For this table we calculated the density, band gap and mean nearest-neighbour distance of 9 crystals that contain magnesium, using PBE as implemented in Quantum ESPRESSO 7.5. No calculation was needed for the mean atomic mass, because it is set by the formula of each crystal.

```
crystal             mean atomic mass (u)  density (g/cm³)  band gap (eV)  mean nearest-neighbour distance (Å)
Mg2HfTiO6 (Fm-3m)                     37             4.97            1.1                               2.1111
La2Mg17 (P6_3/mmc)                    36             2.43            0.0                               3.0553
RbMgCl3 (P6_3/mmc)                    43             2.55            4.9                               2.7347
Mg2TeSe (P-4m2)                       64             3.47            1.9                               2.6703
MgZn2Cd2S5 (R3m)                      54             3.89            1.4                               2.4338
Mg2TeSe (P-6m2)                       64             4.45            1.2                               2.8532
Mg2ZnHgO4 (P4mm)                      47             6.68            0.0                               2.0773
KMgSb (P4/nmm)                        62             3.15            1.3                               3.1757
MgZn2O3 (P6_3mc)                      34             4.57            1.4                               1.9963
```

The largest mean nearest-neighbour distance in this set belongs to KMgSb (3.1757 Å). The smallest belongs to MgZn2O3 (1.9963 Å). There is a general trend in the table for the density to be lower where the mean nearest-neighbour distance is larger. An example that goes the other way: the mean nearest-neighbour distance of Mg2TeSe (P-6m2) (2.8532 Å) is larger than that of Mg2TeSe (P-4m2) (2.6703 Å), and still Mg2TeSe (P-6m2) has a higher density, 4.45 g/cm³ compared with 3.47 g/cm³. Mg2HfTiO6 and Mg2ZnHgO4 have nearly the same mean nearest-neighbour distance (2.1111 Å and 2.0773 Å), but their densities clearly differ: 4.97 g/cm³ against 6.68 g/cm³.

As is usual for PBE, volumes are likely slightly too large and densities slightly too low.